Results for crystals that contain arsenic, heat capacities at 300 K

Here are the calculated heat capacities at 300 K for 6 crystals that contain arsenic, obtained with PBEsol in VASP. The mean atomic masses are taken from the formulas and were not calculated.

```
crystal,mean atomic mass (u),isobaric heat capacity at 300 K (J/(K·mol of atoms))
SrAs (P-62m),81,24.6
Cu3AsSe4 (P-43m),73,24.2
MgNiAs (half-Heusler),53,24.0
PdAs2 (Pa-3),85,23.7
NiAs2 (Pa-3),70,23.5
AlInAs2 (R3m),73,23.1
```

SrAs has the highest heat capacity at 300 K in the table (24.6 J/(K·mol of atoms)). The lowest heat capacity at 300 K belongs to AlInAs2 (23.1 J/(K·mol of atoms)). The heat capacity at 300 K does not follow the mean atomic mass in any clear way in this set.